The table below lists the elastic constant C13, elastic constant C44 and mean nearest-neighbour distance of 16 crystals of space group R3m that contain carbon, calculated with PET-MAD-S 1.6 in UPET 0.3.1.

```
crystal     C13 (GPa)  C44 (GPa)  mean nearest-neighbour distance (Å)
SiSn3C          28.56          5                                2.320
Sc2CS           49.37         10                                2.214
Ge5Pb4C         32.49         11                                2.475
SrTa3C6        126.12         16                                1.720
TaSi4Ge4C       68.67         36                                2.249
Si4Ge2SnC3      77.07         45                                2.019
Si7Ge3C4        84.19         77                                1.999
Si6GeC3         73.53         85                                1.962
NbSi4C5         77.97         87                                1.911
HfMoSiC        144.96         97                                2.289
Si4GeSn3C8      63.21        115                                1.939
HfNb4C2N3      207.41        159                                2.213
Zr2Hf2C3N      122.79        173                                2.299
HfTi4CN4       152.32        190                                2.145
Hf2Nb2VC5      142.24        192                                2.225
TiNb3WC5       190.12        194                                2.203
```

The largest mean nearest-neighbour distance in the table belongs to Ge5Pb4C, at 2.475 Å, and the smallest to SrTa3C6, at 1.720 Å. No clear trend links the mean nearest-neighbour distance to the elastic constant C13 across this set. Although the mean nearest-neighbour distance of SiSn3C (2.320 Å) is close to that of Zr2Hf2C3N (2.299 Å), their elastic constant C13 differs markedly: 28.56 GPa against 122.79 GPa.